Point defects in crystals that contain molybdenum, computed change in volume per atom, distance to the site's neighbours and substitution energy

Calculations with PET-OMat-S in UPET 0.3.1 gave change in volume per atom, distance to the site's neighbours and substitution energy for 20 point defects in crystals that contain molybdenum. The results are listed below.

| crystal | crystal structure | defect | change in volume (%) | mean distance to neighbours (Å) | substitution energy (eV) |
|---|---|---|---|---|---|
| W2MoSi6 | Fmmm | Zr-doped, cell of 27 atoms | 2.070 | 2.69 | 0.286 |
| Ti2NbAl12Mo | Pmmm | Ga-doped, cell of 32 atoms | 0.071 | 2.81 | -0.036 |
| ZrMoN2 | P-6m2 | Pb-doped, cell of 36 atoms | 2.380 | 2.56 | 4.506 |
| AlMo4S8 | F-43m | Sb-doped, cell of 26 atoms | 1.328 | 2.66 | 2.513 |
| MoN | Amm2 | Nb-doped, −3% biaxial strain in the (10-10) plane, cell of 32 atoms | 0.303 | 2.17 | -1.282 |
| Hf2MoSiC4 | P3m1 | Sb-doped, cell of 32 atoms | 0.645 | 2.21 | 3.815 |
| MoB2 | R-3m | W-doped, cell of 24 atoms | 0.062 | 2.35 | 0.313 |
| TaMoN2 | P-3m1 | V-doped, cell of 32 atoms | -0.578 | 2.17 | -1.039 |
| WMoN2 | P3m1 | Cr-doped, cell of 32 atoms | -1.383 | 2.13 | -0.405 |
| Al5Mo | R-3c | As-doped, cell of 48 atoms | 0.410 | 2.82 | 0.928 |
| Mo3Si | Pm-3n | As-doped, cell of 32 atoms | 0.348 | 2.76 | 1.005 |
| MoSi2 | P6_222 | Sb-doped, cell of 27 atoms | 2.929 | 2.73 | 2.581 |
| Ti3MoCN3 | Amm2 | Bi-doped, cell of 32 atoms | 4.337 | 2.34 | 5.351 |
| Mo3Te4 | R-3 | Bi-doped, cell of 28 atoms | 4.889 | 3.13 | 2.500 |
| Mo | bcc | Fe-doped, cell of 32 atoms | -0.729 | 2.72 | 0.727 |
| Ti2WMoSi4 | Pmm2 | V-doped, cell of 32 atoms | -0.541 | 2.74 | 0.544 |
| HfMo2 | cubic Laves | Zr-doped, cell of 24 atoms | 0.233 | 3.18 | 0.080 |
| CoNi3MoSi7 | R3m | Sn-doped, cell of 36 atoms | 2.370 | 2.50 | 1.081 |
| MoPb2 | P6_422 | In-doped, cell of 27 atoms | -0.806 | 3.28 | -0.738 |
| Ti2MoSi6 | C222 | Nb-doped, cell of 36 atoms | 0.863 | 2.69 | -0.036 |

Bi-doped Mo3Te4 has the largest change in volume per atom in the table, 4.889 %. The smallest change in volume per atom belongs to Cr-doped WMoN2, with -1.383 %. Where the change in volume per atom is larger, the substitution energy is mostly higher too.

Nb-doped MoN and Fe-doped Mo break the trend. The change in volume per atom is larger for Nb-doped MoN (0.303 %) than for Fe-doped Mo (-0.729 %). The substitution energy is lower for Nb-doped MoN (-1.282 eV) than for Fe-doped Mo (0.727 eV). The change in volume per atom is almost equal for Pb-doped ZrMoN2 (2.380 %) and Sn-doped CoNi3MoSi7 (2.370 %). The substitution energy is not: 4.506 eV for Pb-doped ZrMoN2, 1.081 eV for Sn-doped CoNi3MoSi7.

The defects carry no charge. Their energies assume atoms are exchanged with the pure elements.